This table holds calculated values for 9 crystals of four elements. It gives their net spin moments per atom. HSE06 in VASP was used. Before these calculations, the structures were relaxed with PBEsol. The column for mean atomic mass follows directly from each formula.

```
crystal    structure  mean atomic mass (u)  net moment per atom (μB)
ZrCuTeO6      P4_2nm                    42                     0.111
La2MnCdO6        R-3                    54                     0.300
VSn2SbO6        Pmm2                    51                     0.098
KVTeO           Pmm2                    58                     0.583
TaNbV2O8        C222                    42                     0.333
Gd2AlGaO6         R3                    51                     1.400
LiFePO4         Pnma                    23                     0.571
BaMoP2O8        C2/m                    35                     0.167
Ca2TiMnO6      Fm-3m                    28                     0.300
```

The net spin moment per atom is largest for Gd2AlGaO6 (1.400 μB) and smallest for VSn2SbO6 (0.098 μB). Knowing the mean atomic mass does not help to predict the net spin moment per atom in this set.